Data brief on crystals of space group P2/m that contain sulfur: mean nearest-neighbour distance, lattice parameter b and density

The table holds calculated mean nearest-neighbour distance, lattice parameter b and density for 14 crystals of space group P2/m that contain sulfur. All runs used LDA in SIESTA 5.4.2. A calculation like this cannot tell me whether all of these crystals can be made. Some of them are known only on paper.

| crystal | mean nearest-neighbour distance (Å) | b (Å) | density (g/cm³) |
|---|---|---|---|
| Ge8Se5S3 | 2.740 | 3.8925 | 5.33 |
| NbSnSe2S2 | 2.522 | 3.5900 | 5.42 |
| ZrPtS4 | 2.436 | 3.5779 | 6.13 |
| ZrHf3S8 | 2.513 | 3.5620 | 5.92 |
| GeSnS4 | 2.469 | 3.5375 | 4.38 |
| TiPtSe2S2 | 2.446 | 3.5141 | 6.65 |
| TaSnS4 | 2.467 | 3.4878 | 5.78 |
| NbPtS4 | 2.412 | 3.4679 | 6.31 |
| TaPtS4 | 2.412 | 3.4637 | 7.62 |
| ZrHfTi2S8 | 2.432 | 3.4598 | 4.50 |
| ZrTi3S8 | 2.416 | 3.4007 | 3.72 |
| VPtS4 | 2.358 | 3.3747 | 6.18 |
| PtReS4 | 2.361 | 3.2689 | 8.45 |
| TiMoS4 | 2.388 | 3.2132 | 4.33 |

I see a tendency for a larger mean nearest-neighbour distance to go with a larger lattice parameter b. It is not without exceptions. I note an exception in GeSnS4 and ZrPtS4. The mean nearest-neighbour distance is 2.469 Å for GeSnS4 and 2.436 Å for ZrPtS4, and the lattice parameter b is 3.5375 Å and 3.5779 Å, so the lattice parameter b of GeSnS4 is smaller. I find the largest mean nearest-neighbour distance for Ge8Se5S3 (2.740 Å) and the smallest for VPtS4 (2.358 Å).